### Outward shift of the neighbours, gap between filled and empty levels and maximum shift of a host atom across point defects in crystals that contain silicon

Each row is one of 9 point defects in crystals that contain silicon, with its calculated outward shift of the neighbours, gap between filled and empty levels and maximum shift of a host atom. The method was PBEsol, and the program was Quantum ESPRESSO.

| crystal | crystal structure | defect | mean outward shift of neighbours (Å) | gap between filled and empty levels (eV) | max. shift of a host atom (Å) |
|---|---|---|---|---|---|
| SiO2 | P6_322 | O vacancy (site 2 of 2), cell of 35 atoms | -0.36 | 5.38 | 0.36 |
| TiSi2O6 | C222 | O vacancy (next to 2 Si), cell of 35 atoms | -0.31 | 3.67 | 0.35 |
| SiC | wurtzite | C-on-Si antisite, cell of 36 atoms | -0.21 | 2.12 | 0.22 |
| ZnSiO3 | R32 | Si-on-Zn antisite, cell of 40 atoms | -0.21 | 1.55 | 0.43 |
| Si2GeSn3 | P3m1 | Ge-on-Sn antisite (next to 3 Si and 1 Sn), cell of 24 atoms | -0.12 | 0.00 | 0.14 |
| Si3Ge3N8 | Pm | N vacancy (site 5 of 8), cell of 27 atoms | -0.10 | 0.00 | 0.11 |
| SiGeSn2O8 | Immm | Ge-on-Sn antisite, cell of 24 atoms | -0.09 | 1.16 | 0.12 |
| Ru4SiGe3 | R3 | Ru vacancy (next to 6 Ge, 6 Ru and 1 Si), cell of 31 atoms | -0.07 | 0.00 | 0.20 |
| SiSnC2 | P-4m2 | Sn vacancy, cell of 31 atoms | 0.02 | 0.12 | 0.21 |

The Si-on-Zn antisite in ZnSiO3 has the largest maximum shift of a host atom in the table, 0.43 Å. The N vacancy in Si3Ge3N8 has the smallest maximum shift of a host atom, 0.11 Å. Where the gap between filled and empty levels is larger, the maximum shift of a host atom is mostly larger too. Exceptions exist. Take the O vacancy in TiSi2O6: its gap between filled and empty levels, 3.67 eV, is larger than that of the Si-on-Zn antisite in ZnSiO3, 1.55 eV. Yet its maximum shift of a host atom, 0.35 Å, is smaller than that of the Si-on-Zn antisite in ZnSiO3, 0.43 Å. The Ge-on-Sn antisite in SiGeSn2O8 and the Ru vacancy in Ru4SiGe3 are another exception. The Ge-on-Sn antisite in SiGeSn2O8 has the larger gap between filled and empty levels, 1.16 eV against 0.00 eV. Yet its maximum shift of a host atom is smaller, 0.12 Å against 0.20 Å. Averaged over the 4 crystals that contain germanium, the maximum shift of a host atom is 0.14 Å. Over all other crystals it is 0.31 Å.